**Crystals of space group Pm-3m that contain tellurium and their volume per atom, band gap and density**

The table lists the volume per atom, band gap and density of 9 crystals of space group Pm-3m that contain tellurium, calculated with AM05 in Quantum ESPRESSO. The column for mean atomic mass is derived from the formula, not from the calculations.

\begin{tabular}{lrrrr}
\hline
crystal & mean atomic mass (u) & volume per atom (Å³) & band gap (eV) & density (g/cm³) \\
\hline
K3TeF & 52.8 & 29.24 & 2.46 & 2.998 \\
Na3TeF & 43.1 & 20.96 & 2.13 & 3.416 \\
Rb3TeF & 80.6 & 34.15 & 2.14 & 3.920 \\
Ca4TeSe3 & 65.6 & 27.05 & 1.80 & 4.028 \\
Mg4TeSe3 & 57.7 & 21.81 & 1.27 & 4.394 \\
Cs3TeF & 109.1 & 39.88 & 2.21 & 4.541 \\
Zn4TeSe3 & 78.3 & 19.45 & 0.00 & 6.680 \\
Te & 127.6 & 31.44 & 0.00 & 6.738 \\
Cd4TeSe3 & 101.8 & 23.60 & 0.00 & 7.162 \\
\hline
\end{tabular}

The band gap does not change in one direction along the series Na3TeF 2.13 eV, K3TeF 2.46 eV, Rb3TeF 2.14 eV, Cs3TeF 2.21 eV, in which a single element moves down its group. There is a tendency for the density to be lower where the band gap is larger.

Cs3TeF and Na3TeF run against this tendency. Cs3TeF has the larger band gap of the two (2.21 eV against 2.13 eV), yet its density is higher (4.541 g/cm³ against 3.416 g/cm³). A mean band gap of 2.23 eV is found for the 4 crystals that contain fluorine, while the other crystals average 0.61 eV.